### Crystals of space group Cmmm: lattice parameter a and band gap

The table lists lattice parameter a and band gap for 12 crystals of space group Cmmm. All values were calculated with PBE+U in the unnamed plane-wave code.

```
crystal	a (Å)	band gap (eV)
SrCaZr2O6	8.10	3.3
SrCaTi2O6	7.73	2.3
SrCaHf2O6	8.08	3.7
HfGeO4	6.58	1.5
NbMoO4	6.99	0.0
NbWO4	7.03	0.0
TaNbO4	7.03	0.0
TiGeO4	6.45	1.5
NbRuO4	6.70	0.0
Mg7ZnSe8	7.77	1.0
Mg7ZnO8	6.03	3.8
ZrGeO4	6.60	1.3
```

At the top of the lattice parameter a range is SrCaZr2O6, with 8.10 Å. At the bottom is Mg7ZnO8, with 6.03 Å. No clear trend links the band gap to the lattice parameter a here. Down one group: TiGeO4 6.45 Å, ZrGeO4 6.60 Å, HfGeO4 6.58 Å. The lattice parameter a does not change in one direction throughout.

The results do not establish that every crystal can be made. Some exist only on paper.